Calculated densities of states near the Fermi level for crystals that contain niobium

The table below covers 11 crystals that contain niobium. The densities of states near the Fermi level in it were calculated with PBEsol, using Elk. One thing to keep in mind: the structures were relaxed beforehand with a different method, r2SCAN. The mean atomic mass isn't something we calculated. It follows directly from the formula.

| crystal | structure | mean atomic mass (u) | DOS within 0.2 eV of the Fermi level (states/eV per atom) |
|---|---|---|---|
| TiNbB4 | P6/mmm | 31 | 0.25 |
| Nb2Cr2CN | P4mm | 53 | 0.42 |
| NbN | WC type | 53 | 0.13 |
| Nb2MoCN2 | P-6m2 | 54 | 0.32 |
| NbS | NiAs type | 62 | 0.68 |
| Nb3AlCu2 | P4/mmm | 72 | 0.67 |
| NbGe | zinc blende | 83 | 1.12 |
| NbMo3 | Cmmm | 95 | 0.51 |
| NbPd3 | I4/mmm | 103 | 0.48 |
| Nb2WMo2 | R-3m | 112 | 0.53 |
| Nb3Au | Cmmm | 119 | 0.72 |

Now compare density of states near the Fermi level with mean atomic mass: crystals with a higher density of states near the Fermi level mostly have a higher mean atomic mass too. Not every crystal fits, though. NbS has a density of states near the Fermi level of 0.68 states/eV per atom against 0.48 states/eV per atom for NbPd3, but its mean atomic mass, at 62 u, is lower than the 103 u of NbPd3. For density of states near the Fermi level, the two ends are NbGe at 1.12 states/eV per atom and NbN at 0.13 states/eV per atom. Averaged over the 3 crystals that contain nitrogen, the density of states near the Fermi level is 0.29 states/eV per atom, while the others come to 0.62 states/eV per atom.